Point defects in crystals that contain sulfur: distance to the site's neighbours and substitution energy

The table below lists the distance to the site's neighbours and substitution energy of 11 point defects in crystals that contain sulfur, all calculated at the r2SCAN+D3(BJ) level with the unnamed code.

```
crystal     crystal structure                      defect  mean distance to neighbours (Å)  substitution energy (eV)
SnS2                   P6_3mc  Be-doped, cell of 24 atoms                           2.5198                      0.64
WS2                       R3m  Se-doped, cell of 36 atoms                           2.5239                      0.59
Mg3ZnHg2S6               P3m1  Li-doped, cell of 36 atoms                           2.3834                     -1.13
TaMo3Se2S6                 Pm   N-doped, cell of 24 atoms                           1.9916                      1.39
Zn2In2S5                  R3m   P-doped, cell of 36 atoms                           2.2433                      2.36
Zr2TiSe4S2               P3m1  Ta-doped, cell of 36 atoms                           2.5949                      1.91
Sc2S3                    Fddd  Br-doped, cell of 40 atoms                           2.7889                      0.38
Cd4Te3S                  Pmm2  Al-doped, cell of 32 atoms                           2.6386                      0.84
TiTaMo2S8                Pmm2  Cl-doped, cell of 48 atoms                           2.5006                     -1.05
MoS2                      R3m  Sb-doped, cell of 48 atoms                           2.7199                      2.55
In2Ag2Se3S                 C2  Sb-doped, cell of 32 atoms                           2.7269                      1.99
```

No crystal in the table exceeds Br-doped Sc2S3 in distance to the site's neighbours (2.7889 Å), and none falls below N-doped TaMo3Se2S6 (1.9916 Å). Knowing the substitution energy of a crystal in this set would tell one little about its distance to the site's neighbours.

Each defect is treated as neutral, with its energy referred to the pure elements as the source or sink of atoms.